Crystals of space group P31m: calculated mean nearest-neighbour distance, formation energy and density

For 10 crystals of space group P31m, the mean nearest-neighbour distance, formation energy and density listed in the table are results of calculations carried out with SevenNet at the SevenNet-0 level. Mean atomic masses are included for reference and follow from the formulas rather than from any calculation.

<table>
<tr><th>crystal</th><th>mean nearest-neighbour distance (Å)</th><th>mean atomic mass (u)</th><th>formation energy (eV/atom)</th><th>density (g/cm³)</th></tr>
<tr><td>PtBi2</td><td>2.823</td><td>204.3</td><td>-0.2406</td><td>12.418</td></tr>
<tr><td>Hg6Te3SeS2</td><td>2.684</td><td>144.1</td><td>-0.1513</td><td>7.334</td></tr>
<tr><td>Cd6Te3SeS2</td><td>2.668</td><td>100.0</td><td>-0.5336</td><td>5.232</td></tr>
<tr><td>WMoSiC</td><td>2.290</td><td>80.0</td><td>-0.2248</td><td>10.310</td></tr>
<tr><td>Zn6Te3SeS2</td><td>2.476</td><td>76.5</td><td>-0.5789</td><td>5.007</td></tr>
<tr><td>ZnCd5S6</td><td>2.486</td><td>68.3</td><td>-0.6637</td><td>4.506</td></tr>
<tr><td>TiCoGe</td><td>2.464</td><td>59.8</td><td>-0.6520</td><td>7.204</td></tr>
<tr><td>Al3GaIn2P5N</td><td>2.245</td><td>45.8</td><td>-0.4127</td><td>3.730</td></tr>
<tr><td>Si5GeSn3C9</td><td>1.962</td><td>37.6</td><td>0.2748</td><td>4.929</td></tr>
<tr><td>YSc3Al3In2N9</td><td>2.164</td><td>36.7</td><td>-1.0912</td><td>5.405</td></tr>
</table>

The largest mean nearest-neighbour distance in the set belongs to PtBi2 (2.823 Å), and the smallest to Si5GeSn3C9 (1.962 Å). The data suggest that the mean nearest-neighbour distance is generally larger in crystals whose mean atomic mass is higher. One pair that goes against it is WMoSiC and ZnCd5S6. Although WMoSiC has the higher mean atomic mass, 80.0 u compared with 68.3 u, its mean nearest-neighbour distance of 2.290 Å is smaller than the 2.486 Å of ZnCd5S6.